### Poisson's ratio, refractive index, Debye temperature and Young's modulus for a set of crystals of space group P4/mmm

This table holds the Poisson's ratio, refractive index, Debye temperature and Young's modulus of 15 crystals of space group P4/mmm. All values were computed in VASP at the PBEsol level.

```
crystal        Poisson's ratio  long-wavelength refractive index  elastic Debye temperature (K)  Young's modulus (GPa)
HfTiPb2O6               0.2804                             2.745                         448.46                 243.51
Sr2TeSe                 0.2410                             2.421                         234.08                  61.55
LaScAl2O6               0.2489                             2.364                         736.96                 318.76
BaHf2PbO6               0.2653                             2.358                         444.12                 249.54
Ba2TiSnO6               0.2383                             2.343                         549.36                 259.39
Ba4ZrHf2TiO12           0.2426                             2.278                         523.27                 266.56
RbLaSn2O6               0.2552                             2.189                         505.73                 228.00
SrCaSn2O6               0.2662                             2.057                         546.39                 223.23
SrCaO2                  0.2304                             1.971                         525.29                 166.41
Li6BrClO2               0.2042                             1.863                         562.08                  97.07
Li2BrCl                 0.2286                             1.821                         334.77                  51.78
Rb2IBr                  0.2898                             1.789                         121.73                  15.31
K2HBr                   0.2551                             1.644                         214.30                  22.13
Cs2ClF                  0.3033                             1.552                         146.74                  20.58
K2AlF5                  0.2715                             1.368                         325.20                  40.27
```

No crystal here has a refractive index above that of HfTiPb2O6, which is 2.745, and none has one below that of K2AlF5, which is 1.368. Sorting by Young's modulus roughly sorts by refractive index as well, in the same direction. Compare Ba4ZrHf2TiO12 and Sr2TeSe: the Young's modulus is 266.56 GPa for Ba4ZrHf2TiO12 and 61.55 GPa for Sr2TeSe, while the refractive index is 2.278 and 2.421. So here the higher Young's modulus goes with the lower refractive index. Taking only the 3 crystals that contain hafnium, the mean refractive index comes to 2.460, against 1.948 for the remaining ones.